### Calculated density and minimum optical phonon frequency for crystals that contain platinum

Listed below are density and minimum optical phonon frequency of 8 crystals that contain platinum. All values were calculated with PET-MAD-S 1.6 using UPET.

| crystal | density (g/cm³) | min. optical phonon at Γ (cm⁻¹) |
|---|---|---|
| Cd3PtTeSe3 (P4/mmm) | 8.17 | -53.17 |
| PtS (P4_2/mmc) | 10.12 | 107.68 |
| Pd2Pt2Si3Ge (Pm) | 10.32 | 58.78 |
| MgPt3N3F3 (Pm) | 8.71 | 53.10 |
| AlCu2Pt (P-3m1) | 10.76 | 78.20 |
| Pt3Ru7 (Amm2) | 15.32 | 62.81 |
| Li2Pt (P6/mmm) | 8.67 | -78.37 |
| Ti3PtS8 (R-3m) | 4.18 | -55.81 |

Density and minimum optical phonon frequency tend to rise together in this table. Pt3Ru7 and PtS go against this tendency. The density of Pt3Ru7 is 15.32 g/cm³ and that of PtS is 10.12 g/cm³, but the minimum optical phonon frequency of Pt3Ru7, 62.81 cm⁻¹, is lower than that of PtS, 107.68 cm⁻¹. For MgPt3N3F3 and Li2Pt the densities are nearly equal, 8.71 g/cm³ and 8.67 g/cm³, while the minimum optical phonon frequencies differ clearly, 53.10 cm⁻¹ and -78.37 cm⁻¹. The highest minimum optical phonon frequency is that of PtS, at 107.68 cm⁻¹, and the lowest is that of Li2Pt, at -78.37 cm⁻¹. Phonon frequencies below zero in the table are imaginary ones. Their presence means the structure does not hold in this form. Whether every crystal here can actually be made is not shown by calculations of this kind. Some exist only on paper.